Calculated volume per atom and density of crystals that contain calcium

For 7 crystals that contain calcium, the volume per atom and density were calculated with SevenNet-l3i5, using SevenNet. The values are given in the table below. The mean atomic mass in the table is not a result of the calculations but follows from the formula.

| crystal | structure | volume per atom (Å³) | mean atomic mass (u) | density (g/cm³) |
|---|---|---|---|---|
| Ca2TiSiO6 | P4/mmm | 10.5 | 25.2 | 3.97 |
| CaCuSnO4 | I4mm | 12.1 | 40.9 | 5.62 |
| Ca2RuSnO6 | P4/mmm | 12.8 | 39.6 | 5.12 |
| CaPbSb4O12 | P-31m | 14.6 | 51.5 | 5.86 |
| CaGeO3 | R-3c | 15.0 | 32.1 | 3.56 |
| CaZn5 | P6/mmm | 18.0 | 61.2 | 5.64 |
| CaCd2S3 | Cmmm | 24.7 | 60.2 | 4.05 |

The largest volume per atom in the table is found for CaCd2S3 (24.7 Å³), the smallest for Ca2TiSiO6 (10.5 Å³). As a rule, the crystals with the larger volume per atom are also those with the higher mean atomic mass. This does not hold for CaGeO3 and CaCuSnO4. The volume per atom of CaGeO3 is larger (15.0 Å³ against 12.1 Å³), but its mean atomic mass is lower (32.1 u against 40.9 u).